For 17 films that contain thallium I computed mean nearest-neighbour distance and surface energy at the MACE-MPA-0 level in MACE. The table gives the values.

```
crystal,crystal structure,film,mean nearest-neighbour distance (Å),surface energy (J/m²)
TlBiS2(11-20),R-3m,8.3 Å,2.73,0.2
TiTl2As2S6(10-10),P-3,5.7 Å,2.44,0.2
TlAgTe(010),Pnma,9.7 Å,2.92,0.2
Tl3AsSe3(11-20),R3m,14.7 Å,2.71,0.2
Tl3ICl2(11-20),P-6m2,6.9 Å,3.02,0.1
TlSe(10-10),P6_3/mmc,9.0 Å,2.86,0.1
InTl(110),Imma,5.6 Å,3.33,0.3
TlCuSe2(110),I-42d,6.2 Å,2.44,0.3
Cs4TlCl5(110),I4,22.7 Å,3.31,0.2
TlBiSe2(11-20),R-3m,4.3 Å,2.84,0.2
Cs2TlFeF6(110),Fm-3m,13.3 Å,2.24,0.2
NaTl(110),CsCl type,10.9 Å,3.36,0.3
TlNi2S2(101),I4/mmm,10.7 Å,2.36,0.2
YMgTl(10-10),P-62m,13.1 Å,3.01,1.0
TlCl(001),rock salt,9.5 Å,3.16,0.1
Tl2CdGeTe4(100),I-42m,12.5 Å,2.90,0.1
In2TlP3(11-20),P3m1,6.3 Å,2.55,0.5
```

I find the largest mean nearest-neighbour distance for NaTl(110) (3.36 Å) and the smallest for Cs2TlFeF6(110) (2.24 Å). Within this set, the surface energy does not follow the mean nearest-neighbour distance in any recognizable manner.